The table lists the band gap and layer spacing of 9 sheets that contain selenium, calculated with optB86b-vdW in VASP 6.6.1.

| crystal | form | band gap (eV) | layer spacing (Å) |
|---|---|---|---|
| HfTeSe | 3 layers | 0.000 | 6.49 |
| GeSe2 | 4 layers | 0.000 | 6.07 |
| SnSe | 3 layers | 0.706 | 5.79 |
| InSe | parallel, Se over a hollow | 0.968 | 8.37 |
| TaSe2 | 2 layers | 0.000 | 6.35 |
| TiSnSe3S | 3 layers | 0.000 | 6.11 |
| SiSeS | 2 layers | 0.451 | 5.99 |
| WSe2 | 3 layers | 1.163 | 6.56 |
| SnSeS | parallel, S over S | 0.740 | 6.00 |

No clear link between the band gap and the layer spacing can be seen here. The largest layer spacing belongs to InSe (8.37 Å) and the smallest to SnSe (5.79 Å).